For 13 crystals of space group C2/m, the Poisson's ratio, shear modulus and volume per atom were calculated with SevenNet-l3i5 using SevenNet, and the results are given below.

| crystal | Poisson's ratio | shear modulus (GPa) | volume per atom (Å³) |
|---|---|---|---|
| Sr2PtSO6 | 0.31 | 32 | 14.48 |
| NaLi2Rh3O6 | 0.36 | 42 | 10.40 |
| Na7LiO8 | 0.31 | 20 | 12.33 |
| Bi8Te3SeO8 | 0.34 | 24 | 20.40 |
| CdPb5Se2S4 | 0.30 | 21 | 27.05 |
| Lu3In2N5 | 0.27 | 93 | 13.24 |
| YGa3Cu4O8 | 0.35 | 45 | 12.38 |
| TaReSi2Pb2 | 0.36 | 41 | 18.24 |
| Sc4InN5 | 0.25 | 115 | 11.82 |
| FeRu | 0.34 | 99 | 12.26 |
| ZrHfTi2N4 | 0.29 | 124 | 10.83 |
| CoRu5Sn6 | 0.38 | 34 | 19.44 |
| Sc5Al2P7 | 0.35 | 33 | 18.09 |

In general, a larger volume per atom goes with a lower shear modulus in this table, although the relation does not hold for every pair. An exception to this tendency is TaReSi2Pb2: its volume per atom is larger than that of Na7LiO8 (18.24 Å³ against 12.33 Å³), yet its shear modulus is higher (41 GPa against 20 GPa). A further exception is found for FeRu and NaLi2Rh3O6: the volume per atom of FeRu is larger (12.26 Å³ against 10.40 Å³), yet its shear modulus is higher (99 GPa against 42 GPa). YGa3Cu4O8 and FeRu have nearly the same volume per atom (12.38 Å³ and 12.26 Å³), but clearly different values of the shear modulus (45 GPa and 99 GPa).